We calculated the volume per atom, density and minimum direct gap of 12 crystals that contain zinc with PW91, using SIESTA, and collected the results in the table below. PW91 usually gives volumes slightly larger than measured, and so densities slightly too low.

<table>
<tr><th>crystal</th><th>volume per atom (Å³)</th><th>density (g/cm³)</th><th>minimum direct gap (eV)</th></tr>
<tr><td>MgZn2N2 (P-3m1)</td><td>11.2</td><td>5.414</td><td>0.29</td></tr>
<tr><td>ZnGaTlO4 (R3m)</td><td>12.9</td><td>7.420</td><td>0.32</td></tr>
<tr><td>ZnCd2Se3 (I-4m2)</td><td>27.8</td><td>5.255</td><td>0.69</td></tr>
<tr><td>ZnO (P4_2/mnm)</td><td>12.9</td><td>5.252</td><td>0.98</td></tr>
<tr><td>ZnCdSeS (P3m1)</td><td>25.2</td><td>4.756</td><td>1.18</td></tr>
<tr><td>ZnTe (wurtzite)</td><td>29.2</td><td>5.490</td><td>1.37</td></tr>
<tr><td>Zn2SeS (P3m1)</td><td>21.6</td><td>4.640</td><td>1.51</td></tr>
<tr><td>Zn8SeS7 (P3m1)</td><td>20.4</td><td>4.208</td><td>1.63</td></tr>
<tr><td>MgZnO2 (P-4m2)</td><td>12.3</td><td>4.099</td><td>1.97</td></tr>
<tr><td>Mg5Zn3O8 (R3m)</td><td>9.9</td><td>4.668</td><td>2.00</td></tr>
<tr><td>MgZn4S5 (R3m)</td><td>21.1</td><td>3.516</td><td>2.27</td></tr>
<tr><td>Mg2ZnO3 (Immm)</td><td>9.9</td><td>4.536</td><td>3.26</td></tr>
</table>

For the density, the range runs from 3.516 g/cm³ for MgZn4S5 up to 7.420 g/cm³ for ZnGaTlO4. As a rule of thumb for this table, the higher the density, the smaller the minimum direct gap, although the trend is not strict. For ZnTe against ZnCd2Se3 it works the other way: the higher density belongs to ZnTe (5.490 g/cm³ against 5.255 g/cm³), but the minimum direct gap of ZnTe is larger (1.37 eV against 0.69 eV). If we take only the 4 crystals that contain sulfur, the mean density is 4.280 g/cm³. For the rest it is 5.267 g/cm³.